Crystals of space group P3m1 that contain sulfur: maximum atomic spin moment and formation energy

For 14 crystals of space group P3m1 that contain sulfur, maximum atomic spin moment and formation energy were calculated with PBE+D3(BJ), using VASP. The table gives the results. No calculation went into the mean atomic mass. It is taken from the formula.

```
crystal     max. spin moment of an atom (μB)  mean atomic mass (u)  formation energy (eV/atom)
V2Pt2TeS7                                0.6                    70                      −0.426
V2Pt3Se9S                                1.5                    95                      −0.466
VSn2Se2S4                                1.2                    64                      −0.531
CoSO                                     0.2                    36                      −0.532
VW3Se6S2                                 0.8                    95                      −0.680
ReW3Se2S6                                0.4                    91                      −0.696
ReMo2S6                                  0.4                    63                      −0.791
ReMo3SeS7                                0.4                    65                      −0.802
ZrVTe2S2                                 0.4                    77                      −0.843
VW3Se2S6                                 0.7                    79                      −0.854
TiReMo2S8                                0.5                    57                      −0.913
VW2MoS8                                  0.7                    64                      −0.973
Hf3V2Se8S2                               1.3                    89                      −1.084
HfTaVS6                                  1.1                    67                      −1.220
```

Here the mean atomic mass varies without a clear connection to the formation energy.